The table lists the formation energy, density and band gap of 13 crystals of space group P2_1/c, calculated with r2SCAN in the unnamed code.

```
crystal    formation energy (eV/atom)  density (g/cm³)  band gap (eV)
Ca2SiO4                        −3.320            3.036            5.5
ZrSe2                          −1.473            5.787            0.6
MgSc2GeO6                      −3.066            4.711            5.0
AlWO4                          −2.564            7.524            0.0
MgInPO5                        −2.409            4.073            3.5
Ca2GeO4                        −2.765            3.609            4.7
PdPtSe4                        −0.239            8.554            0.0
IrSnSe                         −0.458           10.594            0.6
Li2SO4                         −2.050            2.235            6.9
PdPtTe4                        −0.282            9.114            0.0
HfNbO4                         −3.182            7.598            0.0
Ca2SnO4                        −2.551            4.108            3.2
CoP2                           −0.530            5.175            0.6
```

At 10.594 g/cm³, the density of IrSnSe is the highest in the set, and at 2.235 g/cm³, that of Li2SO4 is the lowest. As the density increases, the band gap mostly decreases. The tendency fails for IrSnSe and AlWO4. Although IrSnSe has the higher density, 10.594 g/cm³ against 7.524 g/cm³, its band gap of 0.6 eV is larger than the 0.0 eV of AlWO4. MgSc2GeO6 is a further exception. Its density is higher than that of MgInPO5 (4.711 g/cm³ against 4.073 g/cm³), yet its band gap is larger than that of MgInPO5 (5.0 eV against 3.5 eV).